## Volume per atom and effective electron mass across a set of crystals of three elements

Calculations with PBEsol in VASP provide the volume per atom and effective electron mass of the 6 crystals of three elements gathered in the table below.

| crystal | volume per atom (Å³) | electron mass (mₑ) |
|---|---|---|
| AlIn2As3 (Cm) | 26.316 | 0.029 |
| Y5GaN6 (Amm2) | 15.883 | 0.303 |
| ZrWO5 (I4mm) | 19.540 | 0.433 |
| Li4NF (I4_1/a) | 9.591 | 0.485 |
| Ti2Pb3O7 (I4/mmm) | 13.120 | 0.653 |
| Nb3B3N8 (P-6) | 11.032 | 1.034 |

The volume per atom and the effective electron mass tend to run in opposite directions: where the volume per atom is larger, the effective electron mass is mostly smaller. Compare ZrWO5 and Y5GaN6. Although the volume per atom of ZrWO5 is larger (19.540 Å³ against 15.883 Å³), its effective electron mass (0.433 mₑ) is larger than the 0.303 mₑ of Y5GaN6. Of the crystals listed, AlIn2As3 has the largest volume per atom, 26.316 Å³, and Li4NF the smallest, at 9.591 Å³.